Refractive index at 589 nm, onset of strong absorption and median optical transition energy of crystals of two elements

The following table contains calculated values: the refractive index at 589 nm, onset of strong absorption and median optical transition energy of 10 crystals of two elements, obtained with rev-vdW-DF2 in VASP.

| crystal | structure | refractive index at 589 nm | onset of absorption above 10 per μm (eV) | median optical transition energy (eV) |
|---|---|---|---|---|
| Te2C | Cmce | 3.288 | 0.994 | 1.791 |
| HfS2 | P6_3/mmc | 2.451 | 1.373 | 4.452 |
| AuCl3 | P2_1/c | 2.244 | 1.537 | 3.808 |
| Sb2S3 | Pnma | 5.285 | 1.569 | 3.036 |
| MoSe2 | P6_3/mmc | 5.044 | 1.666 | 3.512 |
| WSe2 | P6_3/mmc | 4.771 | 1.822 | 4.003 |
| Se2C | Cmce | 3.864 | 2.177 | 3.184 |
| PbO | Pbcm | 3.216 | 2.571 | 4.649 |
| GeH4 | C2/c | 2.359 | 3.262 | 5.139 |
| GeH4 | P2_12_12_1 | 1.720 | 6.240 | 8.123 |

The highest refractive index at 589 nm is found for Sb2S3 and the lowest for GeH4 (P2_12_12_1). In general, a higher refractive index at 589 nm goes together with a lower median optical transition energy. An exception is MoSe2. Its refractive index at 589 nm of 5.044 exceeds the 3.288 of Te2C, but its median optical transition energy, 3.512 eV, is higher than that of Te2C, 1.791 eV. For the 3 crystals that contain selenium, the refractive index at 589 nm averages 4.560, against 2.938 for the other crystals.